# Table of minimum direct gap and ionisation energy for films that contain sulfur

The table below lists the minimum direct gap and ionisation energy of 12 films that contain sulfur, all of which I calculated with HSE06@PBE in GPAW. The atomic positions and cell shapes come from a relaxation that I had done before with r2SCAN.

| crystal | crystal structure | film | minimum direct gap (eV) | ionisation energy (eV) |
|---|---|---|---|---|
| KAuS(100) | Cmcm | 6.3 Å | 3.1 | 5.3 |
| MgS2(11-20) | R-3m | 9.8 Å | 2.3 | 5.6 |
| SrAgSF(100) | P4/nmm | 4.0 Å | 2.3 | 5.4 |
| SrS(110) | rock salt | 8.5 Å | 3.1 | 4.9 |
| NaYS2(11-20) | R-3m | 7.9 Å | 3.6 | 5.7 |
| MgPbS2(010) | Pmmn | 17.1 Å | 2.4 | 5.0 |
| PbSO3(010) | P2_1/m | 5.3 Å | 4.5 | 6.9 |
| K2S(111) | antifluorite | 17.0 Å | 3.1 | 3.9 |
| CdBiS2Br(100) | C2/m | 13.3 Å | 1.8 | 5.7 |
| AgGaS2(110) | I-42d | 8.2 Å | 2.9 | 6.8 |
| Na4SeS(101) | P4/mmm | 7.7 Å | 3.1 | 4.7 |
| InTlS2(100) | I4/mcm | 3.9 Å | 2.1 | 6.2 |

I could not find any clear relation between the minimum direct gap and the ionisation energy in this table. The ionisation energy ranges from 3.9 eV for K2S(111) to 6.9 eV for PbSO3(010).